Crystals of space group P6_222, computed lattice parameter c, formation energy and volume per atom

This table covers 7 crystals of space group P6_222. The columns give lattice parameter c, formation energy and volume per atom, calculated with PET-MAD-S 1.6 in UPET 0.3.1. The column for mean atomic mass is not a result of the calculations. It is taken from the formula.

\begin{tabular}{lrrrr}
\hline
crystal & mean atomic mass (u) & c (Å) & formation energy (eV/atom) & volume per atom (Å³) \\
\hline
TaSi2 & 79 & 6.5634 & -0.4603 & 14.23 \\
NbSi2 & 50 & 6.5786 & -0.5341 & 14.48 \\
CdF2 & 50 & 6.9956 & -2.1632 & 31.43 \\
NbGe2 & 79 & 6.7738 & -0.3305 & 16.14 \\
WSi2 & 80 & 6.6036 & -0.2393 & 13.26 \\
TaGe2 & 109 & 6.7391 & -0.1913 & 15.92 \\
VSi2 & 36 & 6.3018 & -0.4617 & 12.37 \\
\hline
\end{tabular}

The formation energy is highest for TaGe2 (-0.1913 eV/atom) and lowest for CdF2 (-2.1632 eV/atom). Sorted by formation energy, the crystals show a mostly rising mean atomic mass. A crystal with a higher formation energy usually has a higher mean atomic mass.

VSi2 and CdF2 break the trend. The formation energy is higher for VSi2 (-0.4617 eV/atom) than for CdF2 (-2.1632 eV/atom). The mean atomic mass is lower for VSi2 (36 u) than for CdF2 (50 u). Compare TaSi2 and VSi2. The formation energy is -0.4603 eV/atom and -0.4617 eV/atom, nearly equal. The mean atomic mass is 79 u and 36 u, clearly different.